# Crystals that contain nitrogen: shear modulus and formation energy

The table below lists shear modulus and formation energy for 15 crystals that contain nitrogen, calculated with PET-MAD-S 1.6 in UPET.

```json
[
  {"crystal": "Nb2MoN3", "structure": "Cmcm", "shear modulus (GPa)": 162, "formation energy (eV/atom)": -0.983},
  {"crystal": "Zr2W3N5", "structure": "P-6m2", "shear modulus (GPa)": 151, "formation energy (eV/atom)": -0.847},
  {"crystal": "ScAlGaN3", "structure": "Imm2", "shear modulus (GPa)": 146, "formation energy (eV/atom)": -1.244},
  {"crystal": "ScInN2", "structure": "P-1", "shear modulus (GPa)": 119, "formation energy (eV/atom)": -1.063},
  {"crystal": "Ge3N4", "structure": "P31c", "shear modulus (GPa)": 97, "formation energy (eV/atom)": -0.191},
  {"crystal": "Ga2InB3P3N3", "structure": "P31m", "shear modulus (GPa)": 92, "formation energy (eV/atom)": -0.435},
  {"crystal": "Zr2MoN3", "structure": "P-3m1", "shear modulus (GPa)": 87, "formation energy (eV/atom)": -1.393},
  {"crystal": "Mg2SiSnN4", "structure": "Pc", "shear modulus (GPa)": 84, "formation energy (eV/atom)": -0.905},
  {"crystal": "Al2GaAsN2", "structure": "Cm", "shear modulus (GPa)": 79, "formation energy (eV/atom)": -0.773},
  {"crystal": "Ga4P3N", "structure": "R3m", "shear modulus (GPa)": 55, "formation energy (eV/atom)": -0.372},
  {"crystal": "AlGaAsN", "structure": "Pc", "shear modulus (GPa)": 44, "formation energy (eV/atom)": -0.435},
  {"crystal": "TaRuN2", "structure": "P3m1", "shear modulus (GPa)": 29, "formation energy (eV/atom)": -0.415},
  {"crystal": "Ga2SbAsN2", "structure": "P3m1", "shear modulus (GPa)": 25, "formation energy (eV/atom)": 0.227},
  {"crystal": "Li2GeN2", "structure": "I4/mmm", "shear modulus (GPa)": 16, "formation energy (eV/atom)": -0.223},
  {"crystal": "Sb2AsNF", "structure": "C2/m", "shear modulus (GPa)": 13, "formation energy (eV/atom)": -0.354}
]
```

Ga2SbAsN2 has the highest formation energy, 0.227 eV/atom, and Zr2MoN3 the lowest, −1.393 eV/atom. Formation energy and shear modulus tend to move in opposite directions: where formation energy is higher, shear modulus is usually lower. An exception: Ge3N4 has a formation energy of −0.191 eV/atom against −0.435 eV/atom for AlGaAsN, so the higher value, but a shear modulus of 97 GPa against 44 GPa, which is higher. The same deviation appears for Zr2W3N5 and Zr2MoN3. With −0.847 eV/atom against −1.393 eV/atom, the formation energy of Zr2W3N5 is higher. Its shear modulus, 151 GPa, is nevertheless higher than that of Zr2MoN3, 87 GPa. The 4 crystals that contain arsenic have a mean formation energy of −0.334 eV/atom. The others average −0.734 eV/atom.